Elastic constant C33, minimum optical phonon frequency and bulk modulus of crystals that contain iron

Calculations with MACE-MPA-0 in MACE gave the elastic constant C33, minimum optical phonon frequency and bulk modulus of 13 crystals that contain iron. The table below shows the results.

```
crystal,C33 (GPa),min. optical phonon at Γ (cm⁻¹),bulk modulus (GPa)
KFeNiAs2 (I-4m2),44.2,99,42
CdFe4P4S (I4/mmm),168.6,-221,48
NaLiFe2P2 (P4mm),49.2,167,50
TiFe2Pd (P4mm),196.2,131,149
FeCu (I4_1/amd),189.7,150,150
MnFe2Co (P-6m2),313.2,87,152
Fe2CoNi2 (I4mm),212.0,111,166
ScFeO3 (R32),238.7,129,173
NbFeCo3Cu3 (P-4m2),228.7,115,175
Fe2Mo2N (P4/mmm),414.1,73,205
Fe4Co4CN (P4/mmm),329.4,105,207
TiFeNi3Pt3 (P-4m2),323.8,92,222
FeCoB2 (I-4m2),439.4,174,242
```

Most crystals with a higher bulk modulus also show a higher elastic constant C33. NbFeCo3Cu3 goes against this tendency when set beside MnFe2Co. Its bulk modulus is higher (175 GPa against 152 GPa). Its elastic constant C33 is lower (228.7 GPa against 313.2 GPa). The bulk modulus of TiFeNi3Pt3, 222 GPa, is higher than the 205 GPa of Fe2Mo2N. Even so, the elastic constant C33 of TiFeNi3Pt3 is lower, at 323.8 GPa compared with 414.1 GPa for Fe2Mo2N. This is also an exception. The elastic constant C33 ranges from 44.2 GPa for KFeNiAs2 to 439.4 GPa for FeCoB2. The table lists imaginary phonon frequencies as negative numbers. A structure with such a frequency is not stable in the form shown.